### On the maximum zone-centre phonon frequency without LO shift, longitudinal speed of sound and bulk modulus of crystals that contain tin

MACE-MPA-0 calculations in MACE 0.3.16 give the maximum zone-centre phonon frequency without LO shift, longitudinal speed of sound and bulk modulus shown below for 9 crystals that contain tin.

```
crystal          max. phonon at Γ, no LO shift (cm⁻¹)  longitudinal speed of sound (km/s)  bulk modulus (GPa)
Ir3SnO8 (Immm)                                  674.6                                5.72              218.57
WSnO4 (P4/mmm)                                  621.2                                6.41              264.87
Si6SnPb (R3m)                                   389.3                                4.66               60.49
CdSnS3 (R-3)                                    312.0                                4.14               62.26
MoSn3S8 (R-3m)                                  299.4                                3.87               33.93
NiCuSn2 (P3m1)                                  220.7                                4.05               86.39
NiPd2Sn4 (Cm)                                   191.0                                3.89               88.85
HfSn3Se8 (Cmmm)                                 167.6                                2.95               40.37
Nb6InSn (Pm-3)                                  119.5                                4.87              122.15
```

Crystals whose bulk modulus is higher tend to have a higher longitudinal speed of sound as well. Compared with Si6SnPb, NiPd2Sn4 has a higher bulk modulus (88.85 GPa, 60.49 GPa) and still a lower longitudinal speed of sound (3.89 km/s, 4.66 km/s). With 264.87 GPa, WSnO4 tops the table in bulk modulus. At the bottom is MoSn3S8, with 33.93 GPa.